**Table of calculated density, bulk modulus, Debye temperature and formation energy for crystals that contain copper**

The density, bulk modulus, Debye temperature and formation energy reported here for 7 crystals that contain copper are calculated values. They were obtained with UPET 0.3.1, using PET-OMAD-S.

| crystal | structure | density (g/cm³) | bulk modulus (GPa) | elastic Debye temperature (K) | formation energy (eV/atom) |
|---|---|---|---|---|---|
| Cu3AuSn4 | C2/m | 9.3 | 86.4 | 227 | −0.101 |
| Al2Cu5Rh | R-3m | 8.0 | 155.6 | 296 | −0.243 |
| Ti2GaCu | P4/mmm | 6.6 | 118.2 | 351 | −0.293 |
| InTlCu2Se4 | I-4 | 6.4 | 57.4 | 197 | −0.303 |
| In3CuSb2Se2 | P-4m2 | 5.8 | 48.9 | 192 | −0.202 |
| Cu4Br3Cl | P-43m | 5.3 | 56.2 | 178 | −0.331 |
| Al2Cu | I4/mmm | 4.6 | 96.0 | 280 | −0.106 |

In general, a higher Debye temperature is accompanied by a higher bulk modulus. This trend is not followed by Ti2GaCu and Al2Cu5Rh. For Ti2GaCu, the Debye temperature is 351 K and the bulk modulus is 118.2 GPa, while for Al2Cu5Rh they are 296 K and 155.6 GPa. Thus the Debye temperature of Ti2GaCu is higher, but its bulk modulus is lower.